Results for crystals of space group I4/mmm: volume per atom and density

Below are 12 crystals of space group I4/mmm with their volume per atom and density. The values come from calculations with LDA, run in VASP 6.6.1. The mean atomic mass needs no calculation. The formula alone fixes it.

| crystal | volume per atom (Å³) | mean atomic mass (u) | density (g/cm³) |
|---|---|---|---|
| SnBi3 | 28.93 | 186.4 | 10.70 |
| Rb | 76.80 | 85.5 | 1.85 |
| BaZn2As2 | 21.67 | 83.6 | 6.41 |
| CaPd2As2 | 18.07 | 80.6 | 7.40 |
| YPd2P2 | 15.71 | 72.7 | 7.69 |
| Ga | 17.17 | 69.7 | 6.74 |
| LuC2 | 12.03 | 66.3 | 9.16 |
| SrMg3 | 26.11 | 40.1 | 2.55 |
| Ti3O4 | 9.48 | 29.7 | 5.20 |
| Al | 16.22 | 27.0 | 2.76 |
| SiO2 | 17.16 | 20.0 | 1.94 |
| TiH2 | 6.82 | 16.6 | 4.05 |

Rb has the largest volume per atom in the table, 76.80 Å³. TiH2 has the smallest volume per atom, 6.82 Å³. The volume per atom and the mean atomic mass tend to go together. A larger volume per atom usually comes with a higher mean atomic mass. SrMg3 and YPd2P2 go against this. The volume per atom of SrMg3 is larger, 26.11 Å³ against 15.71 Å³. Yet its mean atomic mass is lower, 40.1 u against 72.7 u. SiO2 against LuC2 is a further exception. For SiO2 the volume per atom is 17.16 Å³, for LuC2 it is 12.03 Å³, so SiO2 has the larger volume per atom. The mean atomic mass of SiO2 is 20.0 u, which is lower than 66.3 u.